For 17 crystals of three elements, the volume per atom and density given here come from PBE+D3(BJ) calculations run in the unnamed plane-wave code. The mean atomic mass needs no calculation of the crystal and is derived from the formula alone.

```
crystal                    volume per atom (Å³)  density (g/cm³)  mean atomic mass (u)
SnBi2Te4 (R-3m)                            33.0             7.52                   150
Sn2SeO (R-3m)                              20.8             6.62                    83
GeSb2Te4 (R-3m)                            29.9             6.56                   118
CaPt4S8 (P3m1)                             22.2             6.20                    83
BaTiO3 (R3m)                               13.0             5.97                    47
Sn4Se3S (P2_1)                             26.0             5.93                    93
Ca2PtS2 (P-3m1)                            21.6             5.22                    68
BaBrF (PbFCl type)                         25.2             5.18                    79
LiNbO3 (R3c)                               10.6             4.65                    30
Li2SnF3 (P3m1)                             11.7             4.48                    32
Cs2Ga2Se5 (C2/c)                           32.9             4.48                    89
CsSnI3 (cubic perovskite)                  47.1             4.46                   126
HgC4F6 (P-1)                               15.4             3.55                    33
HCBr3 (P6_3)                               24.1             3.48                    51
Na3TeH (Pm-3m)                             20.0             3.28                    40
MgBe2S4 (P-3m1)                            15.5             2.61                    24
H4C2O (P2_1/c)                              9.1             1.15                     6
```

- CsSnI3 has the largest volume per atom in the table (47.1 Å³), and H4C2O has the smallest volume per atom (9.1 Å³).
- The volume per atom tends to follow the mean atomic mass: a higher mean atomic mass usually comes with a larger volume per atom.
- Sn2SeO and HCBr3 go against this tendency: Sn2SeO has the higher mean atomic mass (83 u against 51 u), yet its volume per atom is smaller (20.8 Å³ against 24.1 Å³).
- The 4 crystals that contain oxygen have a mean volume per atom of 13.4 Å³, the others one of 25.0 Å³.